For each of 15 films with (010) faces that contain aluminium, the density of states near the Fermi level, surface energy and band gap were calculated with PBE using Quantum ESPRESSO and are given in the table below.

| crystal | crystal structure | film | DOS within 0.2 eV of the Fermi level (states/eV per atom) | surface energy (J/m²) | band gap (eV) |
|---|---|---|---|---|---|
| TiAl2(010) | Cmmm | 12.2 Å | 0.482 | 1.56 | 0.0 |
| TiNbAl4(010) | Amm2 | 7.8 Å | 0.690 | 1.92 | 0.0 |
| TaNbAl6(010) | C2/m | 3.9 Å | 0.909 | 2.00 | 0.0 |
| Al2Mo(010) | Cmmm | 6.1 Å | 0.878 | 1.84 | 0.0 |
| Al3Co2Ag2(010) | Cm | 5.7 Å | 0.962 | 1.59 | 0.0 |
| Al2CoPt2(010) | Imm2 | 5.6 Å | 0.814 | 1.74 | 0.0 |
| TiAl4Cu(010) | Amm2 | 3.9 Å | 0.735 | 1.46 | 0.0 |
| Ba3Al2Si2(010) | Immm | 12.8 Å | 0.669 | 0.73 | 0.0 |
| AlPd2(010) | Pnma | 4.1 Å | 0.449 | 1.54 | 0.0 |
| Al2CoNi2(010) | Imm2 | 3.5 Å | 1.143 | 1.90 | 0.0 |
| Al3Ag(010) | P2/c | 11.5 Å | 0.378 | 0.79 | 0.0 |
| Al3Ni(010) | Pnma | 11.1 Å | 0.363 | 1.53 | 0.0 |
| Ti2Al3Cu(010) | Cm | 7.7 Å | 0.985 | 1.79 | 0.0 |
| Al2Ni3Sb2(010) | Cm | 5.9 Å | 0.585 | 1.11 | 0.0 |
| AlNiCu(010) | Cm | 5.5 Å | 0.531 | 1.57 | 0.0 |

As a rule, the density of states near the Fermi level is higher for the crystals whose surface energy is higher. The tendency does not hold for TiNbAl4(010) and Al3Co2Ag2(010). Although TiNbAl4(010) has the higher surface energy, 1.92 J/m² against 1.59 J/m², its density of states near the Fermi level of 0.690 states/eV per atom is lower than the 0.962 states/eV per atom of Al3Co2Ag2(010). The surface energy is highest for TaNbAl6(010), at 2.00 J/m², and lowest for Ba3Al2Si2(010), at 0.73 J/m². The surface energy of TiNbAl4(010), 1.92 J/m², is close to that of Al2CoNi2(010), 1.90 J/m². Their densities of states near the Fermi level differ clearly: 0.690 states/eV per atom against 1.143 states/eV per atom.